This table gives calculated band gaps for 8 crystals of two elements. The calculations used revPBE and were run in Elk 10.4.9. All structures had been relaxed with PBEsol before these calculations. The mean atomic mass comes straight from the formula, not from the calculations. With revPBE, band gaps usually come out smaller than in measurements.

| crystal | structure | mean atomic mass (u) | band gap (eV) |
|---|---|---|---|
| BeF2 | P3_121 | 16 | 8.802 |
| SrS | rock salt | 60 | 2.534 |
| Mg2C | antifluorite | 20 | 0.739 |
| AgI | rock salt | 117 | 0.559 |
| ReB2 | P6_3/mmc | 69 | 0.000 |
| MoP | WC type | 63 | 0.000 |
| HfTi | CsCl type | 113 | 0.000 |
| AuPt3 | Cu3Au type | 196 | 0.000 |

The mean atomic mass mostly goes down as the band gap goes up. Compare AgI and MoP. The band gap is 0.559 eV for AgI and 0.000 eV for MoP, so AgI has the larger band gap. Still, its mean atomic mass of 117 u is higher than the 63 u of MoP.